Below are the substitution energy, change in volume per atom, distance to the site's neighbours and maximum gap near the Fermi level of 14 point defects in crystals that contain sulfur, all calculated with PBEsol in VASP 6.6.1.

| crystal | crystal structure | defect | substitution energy (eV) | change in volume (%) | mean distance to neighbours (Å) | max. gap near the Fermi level (eV) |
|---|---|---|---|---|---|---|
| Zn3P2S8 | P-4n2 | Li-doped, cell of 26 atoms | 0.144 | 0.70 | 2.35 | 2.3 |
| Li2GePbS4 | I-42m | Al-doped, cell of 32 atoms | −0.466 | −0.30 | 2.24 | 2.1 |
| MgCdS2 | R3m | Br-doped, cell of 28 atoms | 1.234 | 3.31 | 2.80 | 1.7 |
| Zn3SeS2 | R3 | Al-doped, cell of 24 atoms | 1.106 | 1.47 | 2.31 | 1.6 |
| Cs6ZnSnS6 | Cm | P-doped, cell of 28 atoms | 2.481 | 0.24 | 2.45 | 1.5 |
| Y2MgS4 | spinel | Pb-doped, cell of 28 atoms | 5.134 | 0.71 | 2.80 | 0.9 |
| Au3AsS3 | R3c | Zn-doped, cell of 28 atoms | 0.419 | −1.57 | 2.31 | 0.9 |
| Cd2SeS | R3m | Al-doped, −3% biaxial strain in the (0001) plane, cell of 28 atoms | −0.193 | −0.19 | 2.37 | 0.7 |
| RuS2 | Pa-3 | N-doped, cell of 24 atoms | 3.114 | −2.22 | 2.16 | 0.5 |
| ZnAg2SnS4 | I-4 | Ge-doped, cell of 32 atoms | 0.080 | −1.60 | 2.25 | 0.5 |
| NaS | P6_3/mmc | Sb-doped, +1% biaxial strain in the (0001) plane, cell of 32 atoms | 1.914 | 1.58 | 2.51 | 0.5 |
| TiSn3SeS7 | Cm | Bi-doped, cell of 24 atoms | 0.954 | 1.80 | 2.74 | 0.3 |
| CoSbS | P2_13 | P-doped, cell of 24 atoms | 0.723 | −0.03 | 2.34 | 0.3 |
| GaIn3S6 | R3 | Hg-doped, cell of 30 atoms | 2.212 | 0.27 | 2.71 | 0.3 |

In terms of change in volume per atom, the range runs from −2.22 % for N-doped RuS2 up to 3.31 % for Br-doped MgCdS2. Broadly speaking, a crystal with a larger change in volume per atom also has a larger distance to the site's neighbours, but the pattern is not strict. Al-doped Zn3SeS2 doesn't follow this. Its change in volume per atom is larger than that of P-doped Cs6ZnSnS6 (1.47 % against 0.24 %), yet its distance to the site's neighbours, 2.31 Å, is smaller than the 2.45 Å of P-doped Cs6ZnSnS6.

All defects here are neutral. Their energies refer to atoms exchanged with the pure elements.